We calculate the electronic permittivity and band gap of 11 crystals that contain carbon with r2SCAN+D3(BJ)-ATM, using the unnamed code, and collect the results in the table below.

| crystal | electronic relative permittivity | band gap (eV) |
|---|---|---|
| C5Br4 (P2_1/c) | 3.521 | 2.1 |
| BaC2 (C2/m) | 3.388 | 2.4 |
| CaC2 (C2/m) | 3.693 | 2.6 |
| ZnCd2C3N6 (C2/m) | 4.276 | 2.7 |
| CdCN2 (R-3m) | 4.150 | 2.8 |
| ZnCdC2O6 (R-3) | 3.195 | 4.0 |
| ZnCO3 (R-3c) | 3.240 | 4.4 |
| CaZnC2O6 (R-3) | 2.912 | 4.8 |
| CaCO3 (R-3c) | 2.634 | 5.8 |
| MgCO3 (R-3c) | 2.668 | 5.8 |
| CO2 (I-42d) | 3.090 | 8.6 |

ZnCd2C3N6 has the highest electronic permittivity in the table (4.276), and CaCO3 has the lowest electronic permittivity (2.634). In most cases, the crystal with the higher electronic permittivity has the smaller band gap. ZnCd2C3N6 departs from this trend: its electronic permittivity is higher than that of C5Br4 (4.276 against 3.521), yet its band gap is larger (2.7 eV against 2.1 eV). Averaged over the 6 crystals that contain oxygen, the electronic permittivity is 2.957, compared with 3.806 for the rest.